Crystals that contain gallium: electronic permittivity and formation energy from calculation

Listed here are 6 crystals that contain gallium together with their electronic permittivity and formation energy, which were obtained from r2SCAN calculations in the unnamed plane-wave code.

| crystal | structure | electronic relative permittivity | formation energy (eV/atom) |
|---|---|---|---|
| Al2Ga3InP6 | C2 | 8.7 | −0.56 |
| AlGaCu2S4 | I-42m | 6.6 | −0.85 |
| MgGa2TeSe3 | P1 | 6.3 | −0.84 |
| GaCd2AgSeS3 | Cm | 6.1 | −0.71 |
| Al2Ga4P3N3 | C222 | 7.8 | −0.59 |
| YGa2N3 | Immm | 8.5 | −0.66 |

In most cases, a higher electronic permittivity goes together with a higher formation energy. An exception is AlGaCu2S4: its electronic permittivity (6.6) is higher than that of GaCd2AgSeS3 (6.1), yet its formation energy, −0.85 eV/atom, is lower than that of GaCd2AgSeS3 (−0.71 eV/atom). Among these crystals, Al2Ga3InP6 has the highest formation energy, −0.56 eV/atom, and AlGaCu2S4 the lowest formation energy, −0.85 eV/atom.